# A table of crystals that contain scandium with effective hole mass, minimum direct gap and volume per atom

Here are 17 crystals that contain scandium. We calculated their effective hole mass, minimum direct gap and volume per atom with r2SCAN+rVV10, using the unnamed plane-wave code.

```
crystal            hole mass (mₑ)  minimum direct gap (eV)  volume per atom (Å³)
ScAl2BiO6 (R3)                1.5                      3.5                10.313
Sc4AlN5 (Immm)                0.4                      1.2                10.752
Sc2TaNbO8 (I-4)               1.8                      4.2                10.789
Sc3AlInN5 (R3m)               0.6                      2.0                10.948
Sc4GaN5 (C2/m)                0.5                      1.6                10.951
YSc4N5 (Immm)                 0.4                      0.9                11.986
Y2ScGaN4 (R3m)                0.6                      1.8                12.397
ScZnInO4 (R3m)                1.9                      2.3                12.502
SrSc2HfO6 (Imm2)              1.2                      4.5                12.563
La3ScO6 (Cm)                  1.9                      4.0                15.551
Sc2Se3 (Pnma)                 0.5                      0.4                20.976
Sc2Ge2Te5 (P-3m1)             0.6                      0.8                28.500
ScInTe3 (Cmc2_1)              0.4                      0.8                33.011
ScPbPCl2 (P-6m2)              1.3                      1.1                34.877
ScPbPBr2 (P-6m2)              1.3                      1.3                36.494
ScPbAsBr2 (P-6m2)             1.2                      1.3                38.200
ScPbPI2 (P-6m2)               1.1                      1.1                39.255
```

Put the minimum direct gap next to the effective hole mass. Mostly, when one goes up, so does the other. The trend isn't perfect. Compare Sc3AlInN5 with ScPbPCl2. Minimum direct gap: 2.0 eV and 1.1 eV. Effective hole mass: 0.6 mₑ and 1.3 mₑ. So Sc3AlInN5 has the larger minimum direct gap, but its effective hole mass is smaller.

Here's another one. Sc4AlN5 has the larger minimum direct gap, 1.2 eV against 0.8 eV for Sc2Ge2Te5. But its effective hole mass is smaller: 0.4 mₑ against 0.6 mₑ. Which crystal has the largest minimum direct gap? That's SrSc2HfO6, at 4.5 eV. The smallest belongs to Sc2Se3, at 0.4 eV.